Data set: band gap, mean nearest-neighbour distance and density of crystals of four elements

The data set covers 9 crystals of four elements. Their band gap, mean nearest-neighbour distance and density are computed values, from PBEsol+D3 calculations run in SIESTA. Mean atomic masses are included for reference and are derived from the formulae, not from the calculations.

```
crystal,band gap (eV),mean atomic mass (u),mean nearest-neighbour distance (Å),density (g/cm³)
LaB2ClO4 (P-1),4.6,32.50,1.663,4.15
LaB2BrO4 (P-1),3.7,38.05,1.678,4.67
Zn3CdSe2S2 (Cmm2),1.5,66.33,2.381,5.03
Rb2AlAuF6 (Fm-3m),1.5,50.89,2.129,5.46
Ba2BiSbO6 (Fm-3m),1.4,70.14,2.247,7.37
AlInHgTe4 (I-4),1.0,121.83,2.684,6.35
MgZn2CdO4 (P1),0.8,41.43,1.973,5.19
Ga6SbAs3N2 (P3m1),0.0,66.07,2.227,5.59
Zn2GePbAs4 (C2),0.0,88.78,2.463,6.13
```

The largest mean nearest-neighbour distance in the table belongs to AlInHgTe4 (2.684 Å), and the smallest to LaB2ClO4 (1.663 Å). Crystals with a higher mean atomic mass generally also have a larger mean nearest-neighbour distance, although the pattern is not without exceptions. One counter-example is Ba2BiSbO6, whose mean atomic mass of 70.14 u is higher than the 66.33 u of Zn3CdSe2S2. Even so, its mean nearest-neighbour distance is smaller, at 2.247 Å compared with 2.381 Å.